### Calculated electron affinity, energy above the bulk and band gap of single layers

Using LDA as implemented in SIESTA 5.4.2, we computed the electron affinity, energy above the bulk and band gap of 6 single layers. The table below summarizes these values.

\begin{tabular}{lrrr}
\hline
crystal & electron affinity (eV) & energy above the bulk (J/m²) & band gap (eV) \\
\hline
PbSe & 3.4 & 0.48 & 1.2 \\
MgAl2H8 & 3.5 & 0.46 & 4.3 \\
GeSnSe4 & 5.7 & 0.32 & 0.2 \\
Zr2HfSe6 & 5.4 & 0.27 & 0.4 \\
Si3H & 4.0 & 0.19 & 0.8 \\
HfIN & 4.3 & 0.16 & 0.8 \\
\hline
\end{tabular}

The values of the band gap span from 0.2 eV, found for GeSnSe4, to 4.3 eV, found for MgAl2H8. Crystals with a larger band gap tend to have a smaller electron affinity. Compare MgAl2H8 with PbSe. The band gap is larger for MgAl2H8 (4.3 eV against 1.2 eV), but the electron affinity of MgAl2H8 is larger (3.5 eV against 3.4 eV).